# Results for crystals of space group P4/nmm: formation energy, product of resistivity and mean free path and lattice parameter a

Using VASP at the r2SCAN level, we obtain the formation energy, product of resistivity and mean free path and lattice parameter a of 9 crystals of space group P4/nmm, listed in the table.

```
crystal  formation energy (eV/atom)  resistivity × mean free path (×10⁻¹⁶ Ω m²)  a (Å)
RuWN                          -0.07                                         7.5   2.82
NbWC                          -0.43                                         8.4   3.21
NbAlC                         -0.32                                         9.1   3.16
TaRuN                         -0.69                                        11.3   3.01
WSiAs                         -0.05                                        12.7   3.47
TiAu                          -0.49                                        14.0   3.33
HfTaSi                        -0.69                                        16.4   3.80
ZrTaSi                        -0.76                                        16.8   3.83
NbSiAs                        -0.65                                        50.7   3.50
```

The lattice parameter a and the product of resistivity and mean free path tend to move together: where the lattice parameter a is larger, the product of resistivity and mean free path is usually larger too. A case that does not fit is the comparison of NbWC (lattice parameter a 3.21 Å, product of resistivity and mean free path 8.4 ×10⁻¹⁶ Ω m²) with TaRuN (lattice parameter a 3.01 Å, product of resistivity and mean free path 11.3 ×10⁻¹⁶ Ω m²), where the larger lattice parameter a is accompanied by a smaller product of resistivity and mean free path. The 4 crystals that contain silicon have a mean product of resistivity and mean free path of 24.1 ×10⁻¹⁶ Ω m², and the others have one of 10.1 ×10⁻¹⁶ Ω m². The lattice parameter a barely separates WSiAs (3.47 Å) from NbSiAs (3.50 Å), while the product of resistivity and mean free path does: 12.7 ×10⁻¹⁶ Ω m² against 50.7 ×10⁻¹⁶ Ω m². NbSiAs has the largest product of resistivity and mean free path in the table (50.7 ×10⁻¹⁶ Ω m²), and RuWN has the smallest product of resistivity and mean free path (7.5 ×10⁻¹⁶ Ω m²).